Listed here are 9 crystals with the antifluorite structure together with their lattice parameter a and elastic constant C12. All values were obtained from PET-OMat-S calculations carried out in UPET 0.3.1.

| crystal | a (Å) | C12 (GPa) |
|---|---|---|
| Cu2Ru | 5.7248 | 126 |
| Al2Ni | 5.6760 | 82 |
| Cd2Pt | 6.4651 | 75 |
| In2Pt | 6.4671 | 73 |
| Ag2Pb | 6.7415 | 53 |
| Ga2Pt | 6.0205 | 82 |
| Pd2Si | 5.7262 | 138 |
| Mg2Ge | 6.4108 | 25 |
| Mg2Pt | 6.2831 | 59 |

A larger lattice parameter a tends to go with a lower elastic constant C12, although the relation is not strict. Against this tendency, the elastic constant C12 of Cd2Pt is higher than that of Mg2Pt, 75 GPa as opposed to 59 GPa, even though Cd2Pt has the larger lattice parameter a of the two (6.4651 Å as opposed to 6.2831 Å). Among these crystals, Pd2Si shows the highest elastic constant C12 (138 GPa), while Mg2Ge shows the lowest (25 GPa).